For 11 crystals of three elements, we calculated the volume per atom and density. The calculations used PBE and were carried out in VASP 6.6.1. The mean atomic mass needs no simulation. Each formula determines it.

| crystal | volume per atom (Å³) | density (g/cm³) | mean atomic mass (u) |
|---|---|---|---|
| Na3VS (Pm-3m) | 34.89 | 1.4 | 30.39 |
| Mg3BeS (P-6m2) | 19.50 | 1.9 | 22.80 |
| Sc2AlN2 (P6mm) | 16.78 | 2.9 | 28.98 |
| Cs2BaP2 (P-3m1) | 42.72 | 3.6 | 93.02 |
| RbCdF3 (cubic perovskite) | 18.24 | 4.6 | 50.97 |
| MgCd2Te3 (I-4m2) | 35.63 | 4.9 | 105.32 |
| Cu2BrCl (R-3m) | 18.39 | 5.5 | 60.61 |
| LiRuSe2 (P-6m2) | 18.76 | 5.9 | 66.49 |
| SmInO (P6_3mc) | 23.20 | 6.7 | 93.73 |
| Zr4HfGe3 (P6_322) | 19.85 | 8.0 | 95.16 |
| Ta2Si2O (R-3m) | 14.31 | 10.1 | 86.81 |

The density is highest for Ta2Si2O (10.1 g/cm³) and lowest for Na3VS (1.4 g/cm³). Crystals with a higher mean atomic mass tend to have a higher density as well. Compare MgCd2Te3 with Ta2Si2O. The mean atomic mass is 105.32 u for MgCd2Te3 and 86.81 u for Ta2Si2O. The density is 4.9 g/cm³ for MgCd2Te3 and 10.1 g/cm³ for Ta2Si2O. So MgCd2Te3 has the higher mean atomic mass but the lower density. One might expect MgCd2Te3 to be denser, since its atoms weigh more. It is not. Its atoms occupy 35.63 Å³ each, compared with 14.31 Å³ in Ta2Si2O. That larger volume is the whole explanation. The tendency also breaks down for Cs2BaP2 and Cu2BrCl. With 93.02 u, Cs2BaP2 has a higher mean atomic mass than Cu2BrCl, which has 60.61 u. Even so, the density of Cs2BaP2 is lower, at 3.6 g/cm³ versus 5.5 g/cm³. Cs2BaP2 has the heavier atoms of the pair. It still ends up less dense than Cu2BrCl. Its atoms are spread out more, at 42.72 Å³ each compared with 18.39 Å³. The extra room more than cancels the extra mass.